For 18 crystals of space group P3m1 that contain palladium, we calculated the minimum optical phonon frequency, elastic constant C11 and elastic constant C33 using MACE-MPA-0 as implemented in MACE, and the results are collected here.

```
crystal       min. optical phonon at Γ (cm⁻¹)  C11 (GPa)  C33 (GPa)
CoCuPd                                     92      265.1        304
NiPdPt                                     74      315.7        316
MnFePd9Pt                                  69      266.1        279
CoNiPd2                                    65      262.9        269
PdPtBiSb                                   63      136.5        163
InAuPd3Sn                                  56      156.7        176
InAuPd2Sn                                  49      118.2        159
AuPd2SnSb                                  48      121.6        139
AlIn5Pd3                                   40      104.2        105
CoNi2Pd3Si3                                35      193.1        134
Ag5Pd4Sn3                                  31      141.8        131
PdIrRuSi6                                  30      203.1        199
In3Cu2Au4Pd3                               29       70.6        118
Ni2Pd5Si2Ge2                               29      199.8        128
Co8Pd3Ir3                                  25      393.5        357
CoPd3Te2Se2                                14      118.3        129
In2Au4Pd3Sb3                               12       70.0         92
Co2Au4Pd3Sb3                               10       89.0        110
```

CoCuPd shows the highest minimum optical phonon frequency in the table, at 92 cm⁻¹, while Co2Au4Pd3Sb3 shows the lowest, at 10 cm⁻¹. As a general tendency, the elastic constant C33 is higher in crystals whose minimum optical phonon frequency is higher. InAuPd2Sn and Co8Pd3Ir3 go against this trend: InAuPd2Sn has the higher minimum optical phonon frequency of the two (49 cm⁻¹ against 25 cm⁻¹), yet its elastic constant C33 is lower (159 GPa against 357 GPa). The 3 crystals that contain platinum have a mean minimum optical phonon frequency of 69 cm⁻¹, compared with 38 cm⁻¹ for the rest.